Calculated change in volume per atom and density of states near the Fermi level of point defects in crystals that contain nitrogen

For this exercise we took 12 point defects in crystals that contain nitrogen and calculated their change in volume per atom and density of states near the Fermi level with r2SCAN, using the unnamed code. The results are in the table.

| crystal | crystal structure | defect | change in volume (%) | DOS within 0.4 eV of the Fermi level (states/eV per atom) |
|---|---|---|---|---|
| Hf4Ti3N7 | R-3m | 14.3% P | 7.3 | 0.37 |
| TiN | rock salt | Ba-doped, cell of 54 atoms | 4.1 | 0.40 |
| Nb4N5 | I4/m | 5% P | 2.9 | 0.26 |
| TiNbCN | R3m | 7.69% Cl | 2.2 | 0.34 |
| AcN | wurtzite | Ge-doped, cell of 48 atoms | 1.8 | 0.27 |
| WN | wurtzite | Ga-doped, cell of 36 atoms | 0.7 | 0.55 |
| TaWN2 | Pmm2 | 8.33% C | 0.2 | 0.34 |
| NbMoN2 | P-6m2 | 6.25% C | 0.2 | 0.36 |
| In6PN5 | P3m1 | Sn-doped, cell of 48 atoms | 0.2 | 0.07 |
| AlGaPN | Pmm2 | Si-doped, cell of 32 atoms | -0.6 | 0.06 |
| TaMoN2 | P-3m1 | V-doped, cell of 32 atoms | -0.7 | 0.41 |
| Ti2N | rutile | 6.25% V | -1.0 | 0.48 |

The density of states near the Fermi level was highest for Ga-doped WN at 0.55 states/eV per atom and lowest for Si-doped AlGaPN at 0.06 states/eV per atom. In this set of crystals, the density of states near the Fermi level told us little about the change in volume per atom. We saw no clear pattern between them.